# On the volume per atom, lattice parameter c and density of crystals of space group I-42m

Calculations with MS2 in GPAW provide the volume per atom, lattice parameter c and density of 6 crystals of space group I-42m, which are set out in the table below. These results say nothing about whether each crystal can be made in practice, and some of the structures considered are purely hypothetical.

```json
[
  {"crystal": "MnCu2SnS4", "volume per atom (Å³)": 20.4, "c (Å)": 10.8086, "density (g/cm³)": 4.37},
  {"crystal": "Al4CN2O", "volume per atom (Å³)": 10.9, "c (Å)": 8.9784, "density (g/cm³)": 3.14},
  {"crystal": "Al4SeCN2", "volume per atom (Å³)": 13.2, "c (Å)": 9.2063, "density (g/cm³)": 3.58},
  {"crystal": "Al4Sb2AsP", "volume per atom (Å³)": 25.3, "c (Å)": 11.7658, "density (g/cm³)": 3.76},
  {"crystal": "MnCu2PbS4", "volume per atom (Å³)": 21.1, "c (Å)": 10.5903, "density (g/cm³)": 5.09},
  {"crystal": "B4Sb2AsP", "volume per atom (Å³)": 15.0, "c (Å)": 9.9280, "density (g/cm³)": 5.43}
]
```

Looking across the table, the lattice parameter c is mostly larger where the volume per atom is larger, even if this does not hold for every pair of crystals. The comparison between MnCu2PbS4 and MnCu2SnS4 does not fit this picture. The volume per atom of MnCu2PbS4 is 21.1 Å³, larger than the 20.4 Å³ of MnCu2SnS4, but the lattice parameter c of MnCu2PbS4 is smaller, at 10.5903 Å compared with 10.8086 Å. Within this set, Al4Sb2AsP has the largest lattice parameter c, at 11.7658 Å, whereas Al4CN2O has the smallest lattice parameter c, at 8.9784 Å.